Point defects in crystals that contain titanium and their defect formation energy and density of states near the Fermi level

The following table gathers calculated defect formation energy and density of states near the Fermi level for 8 point defects in crystals that contain titanium. The calculations were performed in GPAW at the PBE level.

```
crystal     crystal structure                                              defect  defect formation energy (eV)  DOS within 0.4 eV of the Fermi level (states/eV per atom)
TiFeB2                 Pmn2_1                 Fe-on-Ti antisite, cell of 32 atoms                          1.37                                                       0.57
TiTaAl3Ag                Amm2                 Ti-on-Ta antisite, cell of 36 atoms                         -0.58                                                       0.53
Ti2TaNbRu4             P4/mmm                        Nb vacancy, cell of 31 atoms                          0.71                                                       0.52
TiNiSi4                  R-3m  Ti-on-Si antisite (10-fold site), cell of 24 atoms                         -0.19                                                       0.39
Zr2HfTiN4                 R3m                    C interstitial, cell of 33 atoms                          4.37                                                       0.33
ZrHfTiN3                 P3m1                        Zr vacancy, cell of 23 atoms                          2.58                                                       0.31
Hf3TiC3N                  R3m          Hf vacancy (site 1 of 3), cell of 31 atoms                          8.48                                                       0.24
Hf2TiCN2                 P3m1  Hf vacancy (next to 3 C and 3 N), cell of 23 atoms                          4.34                                                       0.19
```

The defect formation energy and the density of states near the Fermi level broadly move in opposite directions: where the one is higher, the other is usually lower. Compare the Fe-on-Ti antisite in TiFeB2 with the Ti-on-Si antisite in TiNiSi4: the defect formation energy is higher for the Fe-on-Ti antisite in TiFeB2 (1.37 eV, against -0.19 eV), whereas the density of states near the Fermi level is higher (0.57 states/eV per atom, against 0.39 states/eV per atom). Of the crystals in the table, the Hf vacancy in Hf3TiC3N has the highest defect formation energy, at 8.48 eV, and the Ti-on-Ta antisite in TiTaAl3Ag the lowest, at -0.58 eV. For the other crystals the mean defect formation energy is 0.33 eV, while for the 4 that contain nitrogen it is 4.94 eV.

Only neutral defects are considered here, and their energies assume that atoms are exchanged with the pure elements.